Net spin moments per atom computed for crystals that contain oxygen

For 11 crystals that contain oxygen, the table reports net spin moments per atom as obtained from calculations with r2SCAN. These calculations were carried out in VASP. The geometries used here come from an earlier relaxation with PBE+U. The mean atomic mass is not a calculated result. It follows directly from the chemical formula.

```
crystal      structure  net moment per atom (μB)  mean atomic mass (u)
NaV2NiO7          P2/c                      0.09                  26.9
KBaVO3            Cmce                      0.00                  45.9
V3Fe2NiO8           Cm                      0.04                  32.2
Ba3FeO4F        I4/mcm                      0.00                  61.2
Na2Co3PdO6        C2/m                      0.25                  35.4
CaCr4Ni3O12       Im-3                      0.70                  30.8
Sr3Mn3B2O12      P-62m                      0.45                  32.1
Sr3CrNiO6         R-3c                      0.00                  42.7
Na2TaFe3O8        C2/m                      0.36                  37.3
V3WP4O20            P2                      0.04                  27.9
Li2NiW2O8          P-1                      0.00                  43.7
```

Where the net spin moment per atom is larger, the mean atomic mass is usually lower. One exception concerns Na2TaFe3O8 and V3WP4O20. Of the two, Na2TaFe3O8 has the larger net spin moment per atom, at 0.36 μB compared with 0.04 μB. Its mean atomic mass of 37.3 u is nevertheless higher than the 27.9 u found for V3WP4O20. Crystals that contain vanadium number 4 in this table. Their mean net spin moment per atom is 0.04 μB, compared with 0.25 μB for the others.